The table below lists the density of states near the Fermi level and work function of 12 films with (10-10) faces. All values were calculated with PBE in SIESTA. Before these calculations, the crystal structures had been relaxed with a different method, PBEsol.

| crystal | crystal structure | film | DOS within 0.2 eV of the Fermi level (states/eV per atom) | work function (eV) |
|---|---|---|---|---|
| Zr3Nb(10-10) | – | 11 Å, Nb at the surface | 1.6 | 3.60 |
| FeSb(10-10) | NiAs type | 6.8 Å | 1.5 | 4.44 |
| CoPd(10-10) | R-3m | 6.1 Å | 1.2 | 4.64 |
| V2C(10-10) | CdI2 type | 9.9 Å | 0.8 | 2.77 |
| VBe2(10-10) | P6_3/mmc | 3.8 Å | 0.8 | 4.27 |
| ScHf5(10-10) | P-62m | 14.3 Å | 0.8 | 2.74 |
| AlNi(10-10) | R-3m | 5.5 Å | 0.7 | 4.14 |
| NbCu(10-10) | NiAs type | 13.8 Å | 0.7 | 4.56 |
| ZrHfC2(10-10) | R-3m | 5.7 Å | 0.6 | 3.61 |
| Co2NiSi6(10-10) | P-3m1 | 6.5 Å | 0.5 | 4.68 |
| ScCuSi(10-10) | – | 11 Å, Sc at the surface | 0.3 | 2.81 |
| BaTaS3(10-10) | P6_3/mmc | 17.7 Å | 0.3 | 2.88 |

For this set of crystals, there is no clear link between the density of states near the Fermi level and the work function.